Calculations with PBEsol in Quantum ESPRESSO gave the density, formation energy and volume per atom of the 16 crystals that contain hafnium in this table. The mean atomic mass needs no calculation of the crystal. The formula gives it.

| crystal | structure | density (g/cm³) | formation energy (eV/atom) | volume per atom (Å³) | mean atomic mass (u) |
|---|---|---|---|---|---|
| Ba2Hf2S5O | I4/mmm | 6.0 | −2.1388 | 22.5 | 80.8 |
| HfNb2N3 | I4/mmm | 10.4 | −1.4729 | 10.8 | 67.7 |
| ZrHfN2 | C2 | 10.7 | −1.9696 | 11.6 | 74.4 |
| ZrHfC2 | Fd-3m | 9.8 | −0.9763 | 12.5 | 73.4 |
| HfWN2O2 | Pc | 10.8 | −1.8696 | 10.8 | 70.4 |
| Hf2TaN3 | P-6m2 | 14.2 | −1.4724 | 11.3 | 96.7 |
| HfMoN2 | P3m1 | 11.7 | −1.0402 | 10.7 | 75.6 |
| HfV2SiO8 | I-4 | 6.4 | −2.7122 | 9.4 | 36.4 |
| Hf3WO8 | C2/m | 9.7 | −3.0517 | 12.1 | 70.6 |
| HfCoPt2Si4 | Pm | 10.7 | −0.6172 | 14.4 | 92.5 |
| HfSi2GeO8 | Immm | 6.4 | −2.6037 | 9.4 | 36.3 |
| HfTi5Sn4 | P4/m | 7.7 | −0.3283 | 19.3 | 89.3 |
| Hf2Nb2C3 | I4/mmm | 10.5 | −0.6987 | 13.1 | 82.7 |
| HfTiO4 | P-4m2 | 7.8 | −3.2717 | 10.3 | 48.4 |
| Hf4TiN5 | R-3m | 12.6 | −1.9414 | 11.0 | 83.2 |
| HfNbO4 | Pc | 8.7 | −3.0539 | 10.7 | 55.9 |

- As a tendency, the mean atomic mass is higher where the volume per atom is larger.
- The tendency does not hold for Ba2Hf2S5O against Hf2TaN3. With a volume per atom of 22.5 Å³ against 11.3 Å³, Ba2Hf2S5O still has a mean atomic mass of 80.8 u, which is lower than the 96.7 u of Hf2TaN3.
- Likewise, ZrHfC2 has a larger volume per atom than Hf4TiN5, 12.5 Å³ compared with 11.0 Å³, and still its mean atomic mass is lower, 73.4 u compared with 83.2 u.